Table of Fermi velocity and volume per atom for crystals that contain platinum

This table holds calculated Fermi velocity and volume per atom for 9 crystals that contain platinum. The calculations used r2SCAN+SOC and were run in the unnamed plane-wave code.

```
crystal             mean Fermi velocity (×10⁵ m/s)  volume per atom (Å³)
VPt (Pmma)                                   3.125                  14.0
Pt3Ru (P4/mmm)                               3.546                  14.8
PtMo (Pmma)                                  3.779                  15.1
Pt3Mo (I4/mmm)                               4.108                  15.1
AgPt (Pmmn)                                  7.554                  16.2
Pt3Sn (Cu3Au type)                           2.679                  16.3
Ag3Pt (Cu3Au type)                           8.572                  16.6
Au3Pt (I4/mmm)                               8.356                  16.8
PtGeTeSe (P4/mmm)                            9.750                  21.3
```

Crystals with a larger volume per atom mostly have a higher Fermi velocity as well. The tendency does not hold for Pt3Sn and PtMo. With 16.3 Å³ against 15.1 Å³, Pt3Sn has the larger volume per atom, but its Fermi velocity, 2.679 ×10⁵ m/s, is lower than that of PtMo, 3.779 ×10⁵ m/s. AgPt and Pt3Sn have nearly the same volume per atom (16.2 Å³ and 16.3 Å³) but clearly different values of the Fermi velocity (7.554 ×10⁵ m/s and 2.679 ×10⁵ m/s).